Using SIESTA 5.4.2 with PBEsol, density of states near the Fermi level, lattice parameter b and mean nearest-neighbour distance were calculated for 7 crystals of space group Pmmm that contain phosphorus. The table gives the results.

| crystal | DOS within 0.2 eV of the Fermi level (states/eV per atom) | b (Å) | mean nearest-neighbour distance (Å) |
|---|---|---|---|
| In3BP4 | 0.5 | 4.63 | 2.55 |
| LiAlPbP2 | 0.4 | 4.83 | 2.56 |
| In3AuP4 | 0.4 | 3.86 | 2.73 |
| GaIn3P4 | 0.4 | 3.83 | 2.72 |
| LiLaSnP2 | 0.3 | 4.08 | 2.68 |
| LiLaGeP2 | 0.3 | 4.06 | 2.62 |
| LiLaPbP2 | 0.3 | 4.15 | 2.69 |

Of all entries, LiAlPbP2 has the largest lattice parameter b (4.83 Å) and GaIn3P4 the smallest (3.83 Å). The lattice parameter b mostly runs against the mean nearest-neighbour distance here, with some exceptions. Not every pair fits. LiLaPbP2 has 2.69 Å for the mean nearest-neighbour distance and LiLaGeP2 has 2.62 Å, but the lattice parameter b of LiLaPbP2 (4.15 Å) is larger than that of LiLaGeP2 (4.06 Å).